**Worked example: change in volume per atom and maximum gap near the Fermi level of point defects in crystals that contain lithium**

For this exercise we calculated the change in volume per atom and maximum gap near the Fermi level of 18 point defects in crystals that contain lithium with r2SCAN, using VASP, and collected the results in the table.

```
crystal     crystal structure                      defect  change in volume (%)  max. gap near the Fermi level (eV)
LiF                  wurtzite   S-doped, cell of 36 atoms                 5.318                                5.37
Li3ClO                  Pm-3m   N-doped, cell of 40 atoms                 1.832                                4.24
LiTaO3                    R3c  Be-doped, cell of 40 atoms                -1.119                                4.03
Li3AlH6                   R-3  Si-doped, cell of 40 atoms                 0.384                                3.38
LiIO3                    P6_3  Pb-doped, cell of 30 atoms                12.187                                2.94
Li2GePbS4               I-42m  Si-doped, cell of 32 atoms                -0.737                                2.64
Li3NbO4                 I-43m   N-doped, cell of 32 atoms                 0.823                                2.50
LiH2N                     I-4                     12.5% C                 2.375                                2.42
Li3NbS4                 P-43m                    16.7% Ga                 6.011                                2.10
LiGaTe2                 I-42d  Al-doped, cell of 40 atoms                 0.018                                2.06
LiNbO2               P6_3/mmc                    12.5% Na                 2.117                                1.84
LiC                      Immm   B-doped, cell of 32 atoms                 1.212                                1.63
Li2CdGeSe4              I-42m  In-doped, cell of 40 atoms                 0.869                                1.61
LiBiO3                    R3c   W-doped, cell of 40 atoms                -0.279                                1.15
LiH                 rock salt                     3.7% Ni                -1.383                                0.88
LiInS2                  I-42d                      25% Sb                 9.799                                0.87
RbLiSe                 P4/nmm  Pt-doped, cell of 24 atoms                -0.034                                0.79
LiTaS2               P6_3/mmc  Mg-doped, cell of 32 atoms                 0.525                                0.66
```

For these crystals, the maximum gap near the Fermi level and the change in volume per atom appear to vary independently of each other. Of the crystals in the table, Pb-doped LiIO3 has the largest change in volume per atom, 12.187 %, and LiH with 3.7% Ni has the smallest, -1.383 %. Although Li3NbS4 with 16.7% Ga and Al-doped LiGaTe2 agree closely in maximum gap near the Fermi level (2.10 eV and 2.06 eV), the change in volume per atom of Li3NbS4 with 16.7% Ga is 6.011 % and that of Al-doped LiGaTe2 is 0.018 %.